**Density, formation energy and lattice parameter a of crystals of space group P-43m**

Here are 15 crystals of space group P-43m with their density, formation energy and lattice parameter a. The values come from WC calculations run in Quantum ESPRESSO. Mean atomic mass is listed for reference. It follows from the formula.

| crystal | density (g/cm³) | formation energy (eV/atom) | mean atomic mass (u) | a (Å) |
|---|---|---|---|---|
| Mg3ZnSe4 | 3.74 | -1.0729 | 56.8 | 5.864 |
| Na2Mg3Te4 | 3.44 | -0.7925 | 69.9 | 6.723 |
| MgZn3Se4 | 4.79 | -0.7899 | 67.0 | 5.709 |
| Na2Cd3Te4 | 4.89 | -0.4911 | 99.3 | 6.721 |
| NaLiZn3Te4 | 5.01 | -0.4747 | 81.8 | 6.248 |
| Na2Zn3Te4 | 4.69 | -0.3886 | 83.6 | 6.436 |
| Ga3InP4 | 4.33 | -0.3330 | 56.0 | 5.560 |
| MgHg3Te4 | 6.82 | -0.2796 | 142.1 | 6.515 |
| Ga3InAs4 | 5.40 | -0.2762 | 78.0 | 5.766 |
| ZnHg3Te4 | 7.40 | -0.1728 | 147.2 | 6.418 |
| Ga3InSb4 | 5.60 | -0.0981 | 101.4 | 6.219 |
| Hg3PbTe4 | 7.25 | -0.0672 | 164.9 | 6.711 |
| SiGeC4N8 | 1.39 | 0.0047 | 18.6 | 6.781 |
| SiGe4Sn3 | 5.30 | 0.0536 | 84.3 | 5.956 |
| Ta3SiGe4 | 7.53 | 0.8883 | 107.7 | 5.750 |

Of all the crystals here, SiGeC4N8 has the lowest density, 1.39 g/cm³, and Ta3SiGe4 the highest, 7.53 g/cm³. Density and mean atomic mass tend to move together here. The crystals with a higher density mostly show a higher mean atomic mass.

This does not hold for Ga3InAs4 and Na2Cd3Te4, though: the density of Ga3InAs4 is higher (5.40 g/cm³ compared with 4.89 g/cm³), yet its mean atomic mass is lower than that of Na2Cd3Te4 (78.0 u compared with 99.3 u). The atoms of Na2Cd3Te4 take up more room than those of Ga3InAs4 (33.7 Å³ against 24.0 Å³ per atom). That alone makes Na2Cd3Te4 the less dense crystal, even though its atoms are heavier, because density is mean atomic mass over volume per atom. The series Ga3InP4 4.33 g/cm³, Ga3InAs4 5.40 g/cm³, Ga3InSb4 5.60 g/cm³ swaps one element for the next one down the group, and the density climbs every time. Averaged over the 3 crystals that contain mercury, the density is 7.16 g/cm³. For the rest it is 4.68 g/cm³.